The following table summarises the formation energy, density and volume per atom obtained so far for 13 crystals of three elements. Every value comes from a calculation with PBE+D3(BJ), run in the unnamed plane-wave code.

```
crystal,structure,formation energy (eV/atom),density (g/cm³),volume per atom (Å³)
LiTa2O5,Pmmn,-2.59,7.634,12.2
LiSbO2,P3m1,-1.41,4.460,15.0
Zn3Sn5O8,P4mm,-1.20,5.616,17.0
PtSeS,P-3m1,-0.41,9.137,18.5
AlBP2,Amm2,0.22,2.215,18.7
WMoSe4,C2/m,-0.62,8.327,19.8
Hf3SeS5,P3m1,-1.63,6.474,22.1
HfSnS4,P2/m,-1.06,5.278,22.3
Hf2SeS3,P-3m1,-1.60,6.580,22.4
PdPtTe4,P2/m,-0.37,9.337,24.1
Bi2TeSe2,R-3m,-0.32,7.809,29.9
Cd2SbCl,R3m,-0.26,4.839,32.8
Sc2I3Br3,R3,-1.78,4.377,33.7
```

The volume per atom and the formation energy do not appear to be connected in any clear way for these crystals. Among these crystals, Sc2I3Br3 has the largest volume per atom, at 33.7 Å³, while LiTa2O5 has the smallest, at 12.2 Å³. If we group together the 3 crystals that contain oxygen, their mean volume per atom comes to 14.7 Å³, while the other crystals average 24.4 Å³.